Calculated band gaps of crystals of four elements

The following table gathers 18 crystals of four elements, together with their band gaps as calculated at the PBEsol+D3 level in GPAW. Before these calculations, all structures were relaxed with a different method, r2SCAN. The mean atomic mass in the table is not a result of the calculations, since it follows directly from the chemical formula.

| crystal | structure | mean atomic mass (u) | band gap (eV) |
|---|---|---|---|
| Sr2MgSi2O7 | P-42_1m | 30.6 | 4.542 |
| ZnCdHgSe3 | P3m1 | 102.5 | 0.000 |
| Al3InAsP3 | Pmm2 | 45.5 | 1.312 |
| NaLiB2C2 | P-6m2 | 12.6 | 0.869 |
| InCdCuO3 | P3m1 | 56.5 | 0.000 |
| GaIn2Bi2P | I-4m2 | 124.7 | 0.000 |
| Sr2MgPb2O7 | P-42_1m | 60.5 | 1.376 |
| AlIn7Sb2P6 | Pm | 78.8 | 0.000 |
| GaAgSeS | I2_12_12_1 | 72.2 | 0.675 |
| LuCuHgAs2 | P3m1 | 117.8 | 0.000 |
| MgCd2Te2Se | P3m1 | 97.2 | 0.737 |
| ZnInAsTe | R3m | 95.7 | 0.182 |
| Al2In4SbAs5 | Cm | 84.1 | 0.000 |
| Al3GaAs3P | Pm | 50.8 | 1.262 |
| AlGa3Sb3N | Pmm2 | 76.9 | 0.000 |
| InCd2CuS4 | I-42m | 66.4 | 0.174 |
| AlIn3AsP3 | P3m1 | 67.4 | 0.525 |
| BeCdSn2As4 | I-42m | 82.3 | 0.000 |

For the 3 crystals in the table that contain magnesium, the band gap averages 2.218 eV. The other crystals have a mean band gap of 0.333 eV. If you plot the mean atomic mass against the band gap, most points follow a falling trend, so a larger band gap usually means a lower mean atomic mass. You can see an exception in MgCd2Te2Se and InCdCuO3: MgCd2Te2Se has the larger band gap of the two, 0.737 eV compared with 0.000 eV, and still its mean atomic mass (97.2 u) is higher than that of InCdCuO3 (56.5 u).

Calculations of this kind do not show whether all of these crystals can actually be made, and some of them exist only on paper.